We now look at 15 point defects in crystals that contain sulfur. Their distance to the site's neighbours and maximum gap near the Fermi level, as given below, come from PBEsol calculations carried out in the unnamed code.

| crystal | crystal structure | defect | mean distance to neighbours (Å) | max. gap near the Fermi level (eV) |
|---|---|---|---|---|
| YS2 | C2/m | La-doped, cell of 24 atoms | 2.88 | 1.68 |
| Zn2Cd2SeS3 | R3m | Mg-doped, cell of 48 atoms | 2.43 | 0.52 |
| WSeS | – | P-doped, sheet, cell of 36 atoms | 2.45 | 1.60 |
| MgZnCd2S4 | Pm | 12.5% Cl, −1.2% biaxial strain in the (001) plane | 2.89 | 1.20 |
| Ga2S3 | P6_1 | Al-doped, cell of 30 atoms | 2.27 | 1.80 |
| PtS | P4_2/mmc | 6.25% As, −0.75% biaxial strain in the (001) plane | 2.37 | 0.52 |
| CdS | wurtzite | Hg-doped, cell of 36 atoms | 2.54 | 0.99 |
| CuInS2 | I-42d | Ir-doped, cell of 40 atoms | 2.28 | 0.27 |
| In2HgS4 | I4_1/amd | Sn-doped, cell of 28 atoms | 2.64 | 0.24 |
| ZrP2S6 | P4_2/m | C-doped, cell of 36 atoms | 1.83 | 1.41 |
| Zn5Cd5Te8S2 | Cm | Mg-doped, cell of 40 atoms | 2.76 | 0.32 |
| CdAg2SnSe2S2 | Fmm2 | 12.5% Zn | 2.41 | 0.42 |
| Zn2SeS | Pmn2_1 | Br-doped, cell of 32 atoms | 2.65 | 1.39 |
| CdCu2SiS4 | Pmn2_1 | Zn-doped, cell of 32 atoms | 2.36 | 1.14 |
| InAg2BiS4 | Pmn2_1 | Si-doped, cell of 32 atoms | 2.14 | 0.90 |

The distance to the site's neighbours does not follow the maximum gap near the Fermi level in any clear way across this table. For the 4 crystals that contain zinc, the mean distance to the site's neighbours comes to 2.68 Å. The remaining crystals average 2.38 Å.